For 8 crystals that contain tellurium, the table gives band gap, elastic constant C11 and transverse speed of sound as calculated with PBEsol in VASP 6.6.1.

```
crystal    structure  band gap (eV)  C11 (GPa)  transverse speed of sound (km/s)
IrSbTe         P2_13           0.57     280.92                              2.76
Be3CdTe4       P-43m           1.81      82.09                              2.28
SnPbTe2         R-3m           0.24      83.42                              1.98
CdPbTe2         R-3m           0.00      75.48                              1.59
Cd2HgTeS2       P3m1           0.00      76.14                              1.53
ZnPb2Te3       P-3m1           0.00      63.55                              1.37
Hg5TeSeS3        R3m           0.00      72.34                              1.34
Na3CaYTe4      P-43m           2.20      36.48                              1.31
```

The mean band gap is 0.08 eV among the 3 crystals that contain lead and 0.92 eV among the rest. Across this table, transverse speed of sound and band gap are not clearly related. As a rule, PBEsol underestimates band gaps relative to measurement.